**Crystals that contain aluminium: mean nearest-neighbour distance and c-axis Drude plasma energy**

The table below gives the mean nearest-neighbour distance and c-axis Drude plasma energy of 9 crystals that contain aluminium, as calculated with PBEsol in VASP 6.6.1. The mean atomic mass given in the table is determined by the composition alone and does not derive from the calculations.

```
crystal           mean nearest-neighbour distance (Å)  c-axis Drude plasma energy (eV)  mean atomic mass (u)
AlCo2Si2 (P-3m1)                                 2.27                             3.78                 40.20
Al3FeNi2 (P-3m1)                                 2.45                             4.37                 42.36
AlCo (NiAs type)                                 2.46                             6.98                 42.96
AlRh3 (P-6m2)                                    2.58                             3.90                 83.93
AlAu2 (I4/mcm)                                   2.67                             8.40                140.31
Al4Cu (I4/mmm)                                   2.68                             8.36                 34.29
Al4Ag (I4/mmm)                                   2.81                             7.41                 43.16
AlAg5 (P-62m)                                    2.82                             8.52                 94.39
AlIn (P4/mmm)                                    3.02                            12.75                 70.90
```

At the upper end of the range in c-axis Drude plasma energy stands AlIn, with 12.75 eV. At the lower end stands AlCo2Si2, with 3.78 eV. A tendency is apparent: the mean nearest-neighbour distance is mostly larger in those crystals where the c-axis Drude plasma energy is higher. Compare AlAu2 and Al4Ag: the c-axis Drude plasma energy is higher for AlAu2 (8.40 eV against 7.41 eV), whereas the mean nearest-neighbour distance of AlAu2 is smaller (2.67 Å against 2.81 Å). This does not follow the tendency.